# Computed minimum direct gaps for crystals that contain phosphorus

Using RS-DDH as implemented in VASP 6.6.1, we obtain the minimum direct gaps of 7 crystals that contain phosphorus, shown in the table. The structures come from a prior relaxation with HSE06. Unlike the other columns, the mean atomic mass comes directly from the formula rather than from the calculations.

| crystal | structure | minimum direct gap (eV) | mean atomic mass (u) |
|---|---|---|---|
| Mg2PN3 | Cmc2_1 | 6.492 | 20 |
| Al3BP4 | Amm2 | 1.685 | 27 |
| Al3GaP4 | Amm2 | 2.251 | 34 |
| Al3InP4 | Amm2 | 2.154 | 40 |
| Al4Sb2AsP | Cm | 1.593 | 57 |
| InP | wurtzite | 1.216 | 73 |
| CdSiP2 | I-42d | 1.937 | 51 |

Of all crystals listed, Mg2PN3 shows the largest minimum direct gap, at 6.492 eV, while InP shows the smallest, at 1.216 eV. The mean atomic mass and the minimum direct gap run in opposite directions, with a higher mean atomic mass generally going with a smaller minimum direct gap. Compared with Al3BP4, Al3InP4 has a higher mean atomic mass (40 u against 27 u) but a larger minimum direct gap (2.154 eV against 1.685 eV), contrary to the trend.